**Table of Debye temperature, elastic constant C13, elastic constant C11 and elastic constant C12 for crystals of three elements**

The table lists Debye temperature, elastic constant C13, elastic constant C11 and elastic constant C12 for 8 crystals of three elements, calculated at the SevenNet-l3i5+D3(BJ) level with SevenNet.

| crystal | structure | elastic Debye temperature (K) | C13 (GPa) | C11 (GPa) | C12 (GPa) |
|---|---|---|---|---|---|
| MgSiO3 | R3c | 913.0 | 122.03 | 433.6 | 167.4 |
| Al3InO6 | R3 | 730.6 | 110.12 | 395.4 | 162.0 |
| CaMg2N2 | P-3m1 | 705.1 | 60.44 | 220.0 | 74.9 |
| ZrGeO4 | I4_1/amd | 569.6 | 138.71 | 348.6 | 75.8 |
| ScInO3 | R3c | 495.2 | 116.85 | 275.1 | 145.3 |
| AlIn2N3 | P3m1 | 435.9 | 82.25 | 243.2 | 102.2 |
| Mg7Se2S5 | I-4m2 | 305.0 | 50.24 | 84.8 | 36.4 |
| Cs3CdCl5 | I4/mcm | 137.8 | 10.28 | 18.8 | 7.3 |

Crystals with a higher elastic constant C11 mostly have a higher Debye temperature as well, though not without exception. The tendency does not hold for ScInO3 and CaMg2N2. With a higher elastic constant C11 (275.1 GPa against 220.0 GPa), ScInO3 still has a lower Debye temperature (495.2 K against 705.1 K). The Debye temperature ranges from 137.8 K for Cs3CdCl5 to 913.0 K for MgSiO3. Averaged over the 4 crystals that contain oxygen, the Debye temperature is 677.1 K, compared with 395.9 K for the rest.